# Computed band gaps across crystals that contain sulfur

The values below are band gaps of 18 crystals that contain sulfur, computed with r2SCAN+D3(BJ) as implemented in GPAW 26.7.0. The crystal structures were relaxed beforehand with a different method, PBE+D3(BJ). Values of mean atomic mass follow from each formula and are not outputs of the calculations.

\begin{tabular}{lrrr}
\hline
crystal & structure & band gap (eV) & mean atomic mass (u) \\
\hline
SiSeS & P3m1 & 0.9 & 46 \\
Ga4Se3S & Pm & 1.4 & 68 \\
In2SeS & P2\_1/m & 1.0 & 85 \\
SnS2 & I-42d & 2.0 & 61 \\
Ga2SeS & P6\_3mc & 1.6 & 63 \\
SiS2 & Ibam & 3.0 & 31 \\
SiS2 & Pa-3 & 0.0 & 31 \\
Ga2Tl2Se3S & P3m1 & 0.2 & 102 \\
AlGaInSe2S & Cm & 1.6 & 67 \\
CdSiS3 & P3m1 & 0.0 & 47 \\
Hg3TeS2 & C2 & 0.9 & 132 \\
Bi2S3 & R-3m & 0.8 & 103 \\
Mg2SiSe6S & R3 & 1.1 & 58 \\
ZnGa2S4 & I-4 & 3.0 & 48 \\
SnS2 & CdI2 type & 1.5 & 61 \\
CuS2 & Pa-3 & 0.0 & 43 \\
Al2SeS & P3m1 & 1.6 & 41 \\
GaS & R-3m & 1.9 & 51 \\
\hline
\end{tabular}

In this table, band gap and mean atomic mass show no clear relation.